Calculated quantities: maximum gap near the Fermi level and defect formation energy. Set: 20 potassium vacancies. Method: PBEsol. Program: GPAW 26.7.0.

| crystal | crystal structure | defect | max. gap near the Fermi level (eV) | defect formation energy (eV) |
|---|---|---|---|---|
| KSnP | P6_3mc | K vacancy, cell of 23 atoms | 0.9 | 1.7 |
| K4ZnP2 | R-3m | K vacancy (10-fold site), +1% biaxial strain in the (0001) plane, cell of 27 atoms | 1.0 | 1.8 |
| K4ZnAs2 | R-3m | K vacancy (10-fold site), cell of 27 atoms | 0.8 | 1.8 |
| K2Ag2TeSe | P4mm | K vacancy (next to 4 Ag, 4 Se and 1 Te), cell of 23 atoms | 0.6 | 2.0 |
| KNaMg2As2 | P4mm | K vacancy, cell of 23 atoms | 1.0 | 2.1 |
| RbKSn2O3 | R-3m | K vacancy, cell of 27 atoms | 1.3 | 2.6 |
| K2Se | I4/mmm | K vacancy, +1.5% biaxial strain in the (001) plane, cell of 23 atoms | 2.1 | 2.8 |
| K3Ca2SbO6 | Fddd | K vacancy (site 2 of 2), cell of 23 atoms | 2.9 | 3.2 |
| K3ZnH5 | I4/mcm | K vacancy (10-fold site), cell of 35 atoms | 3.7 | 3.4 |
| KNaTiO3 | C2/c | K vacancy, cell of 35 atoms | 3.7 | 4.0 |
| KI | rock salt | K vacancy, cell of 31 atoms | 4.0 | 4.3 |
| K2TaNbO6 | P4/mmm | K vacancy, cell of 29 atoms | 1.6 | 4.5 |
| CsK3IBr3 | Pm-3m | K vacancy, cell of 31 atoms | 4.2 | 4.5 |
| K4NaCl5 | Immm | K vacancy (site 2 of 2), cell of 29 atoms | 5.1 | 5.3 |
| K2PtF6 | P-3m1 | K vacancy, cell of 26 atoms | 2.6 | 5.3 |
| CsKNiF6 | F-43m | K vacancy, cell of 35 atoms | 1.6 | 6.4 |
| KAlF4 | P4/mbm | K vacancy, cell of 23 atoms | 7.3 | 6.5 |
| K2AlF5 | P4/mmm | K vacancy, cell of 31 atoms | 6.8 | 6.6 |
| KMgF3 | cubic perovskite | K vacancy, cell of 34 atoms | 7.2 | 6.6 |
| K2GeF6 | P-3m1 | K vacancy, cell of 26 atoms | 6.1 | 7.1 |

On the whole, maximum gap near the Fermi level follows defect formation energy. Entries with a higher defect formation energy mostly show a larger maximum gap near the Fermi level. The K vacancy in CsKNiF6 and the K vacancy in K3ZnH5 deviate from this tendency. The K vacancy in CsKNiF6 has the higher defect formation energy of the two (6.4 eV against 3.4 eV), yet its maximum gap near the Fermi level is smaller than that of the K vacancy in K3ZnH5 (1.6 eV against 3.7 eV). Splitting the table into the 6 crystals that contain fluorine and the remainder gives mean maximum gaps near the Fermi level of 5.3 eV and 2.4 eV, respectively. Maximum gap near the Fermi level ranges from 0.6 eV for the K vacancy in K2Ag2TeSe to 7.3 eV for the K vacancy in KAlF4. The K vacancy in CsKNiF6 and the K vacancy in KAlF4 have nearly the same defect formation energy (6.4 eV and 6.5 eV) but clearly different maximum gaps near the Fermi level (1.6 eV and 7.3 eV). The defects carry no charge, and the pure elements serve as the reservoirs for exchanged atoms.